Computed substitution energy and change in volume per atom of point defects in crystals that contain antimony

We calculated the substitution energy and change in volume per atom of 6 point defects in crystals that contain antimony with LDA in CP2K. The table reports the results.

```
crystal	crystal structure	defect	substitution energy (eV)	change in volume (%)
AlBSb2	R3m	Ge-doped, cell of 28 atoms	-0.86	3.586
Mo3Sb7	Im-3m	As-doped, cell of 40 atoms	-0.16	-0.790
GaInSb2	P3m1	Zn-doped, cell of 36 atoms	0.21	-1.556
BiSb5Te6Se3	Cm	Zn-doped, cell of 30 atoms	0.30	-1.424
Sb4Te5Se	R3m	As-doped, cell of 40 atoms	0.61	-0.846
GeSb2Te3Se	Pm	P-doped, cell of 28 atoms	0.99	-1.934
```

- The substitution energy ranges from -0.86 eV for Ge-doped AlBSb2 to 0.99 eV for P-doped GeSb2Te3Se.
- The change in volume per atom mostly falls as the substitution energy rises.
- The tendency does not hold for As-doped Sb4Te5Se and Zn-doped GaInSb2. Although the substitution energy is higher for As-doped Sb4Te5Se, at 0.61 eV compared with 0.21 eV, its change in volume per atom of -0.846 % is larger than the -1.556 % of Zn-doped GaInSb2.
- Of the crystals in the table, 3 contain selenium. Their substitution energy averages 0.63 eV, against -0.27 eV for the others.